The following elastic constant C11, maximum zone-centre phonon frequency without LO shift, Debye temperature and bulk modulus of 14 crystals that contain zinc come from calculations I ran in UPET with PET-OMat-S.

```
crystal        structure  C11 (GPa)  max. phonon at Γ, no LO shift (cm⁻¹)  elastic Debye temperature (K)  bulk modulus (GPa)
MnZn5O6             P3m1      180.3                                523.78                          394.9              122.97
ZnO             P4_2/mnm      145.2                                552.61                          370.1              120.03
Mg2Zn5CdS8           R3m       98.8                                382.73                          323.6               61.52
ZnWPb2O6           Fm-3m      176.4                                808.58                          294.4              136.64
ZnSe         zinc blende       78.8                                194.74                          270.4               55.62
NaZnGe            P4/nmm       63.9                                182.35                          259.7               33.63
ZnFeTe2            P-3m1      110.5                                188.09                          242.8               64.31
Zn4Te2SeS           P3m1       82.8                                288.65                          242.6               50.67
MnZnS2             P-3m1      119.2                                271.13                          241.5               77.54
Zn6Te3Se2S          P3m1       85.4                                292.93                          240.3               48.69
LiCe2ZnIn2         P-6m2       87.7                                325.84                          237.6               48.06
ZnCd3Te2Se2         P3m1       61.9                                182.00                          181.7               40.50
Th2Zn             I4/mcm      105.6                                148.79                          170.3               67.16
Zn2AuPtGe2           R3m      114.9                                166.14                          140.7               92.66
```

I find the largest value of maximum zone-centre phonon frequency without LO shift for ZnWPb2O6, 808.58 cm⁻¹, and the smallest for Th2Zn, 148.79 cm⁻¹. On the whole, the maximum zone-centre phonon frequency without LO shift rises with the Debye temperature, though not for every pair. NaZnGe and LiCe2ZnIn2 go against this: NaZnGe has the higher Debye temperature of the two (259.7 K against 237.6 K), yet its maximum zone-centre phonon frequency without LO shift is lower (182.35 cm⁻¹ against 325.84 cm⁻¹). The 3 crystals that contain oxygen have a mean maximum zone-centre phonon frequency without LO shift of 628.32 cm⁻¹, against 238.49 cm⁻¹ for the others.